**Calculated band gaps of crystals of two elements**

For 10 crystals of two elements, the band gaps were calculated with r2SCAN. The program used was GPAW 26.7.0. The table below shows the results. The crystal structures were relaxed beforehand with a different method, PBE+D3(BJ). Only the mean atomic mass does not come from the calculations. It is computed from the formula.

```
crystal    structure  mean atomic mass (u)  band gap (eV)
Nb2O5           C2/c                 37.97            3.0
WO2         P6_3/mmc                 71.95            1.2
WS2         P6_3/mmc                 82.65            1.0
HgSe          P3_221                139.78            0.9
Bi2Se3          C2/c                130.97            0.8
HgTe          P3_221                164.09            0.6
InTe            C2/m                121.21            0.4
TaTe2           C2/m                145.38            0.0
GaS      zinc blende                 50.89            0.0
CuCl2         P4/mmm                 44.82            0.0
```

There is no clear trend linking the band gap to the mean atomic mass in this set of crystals.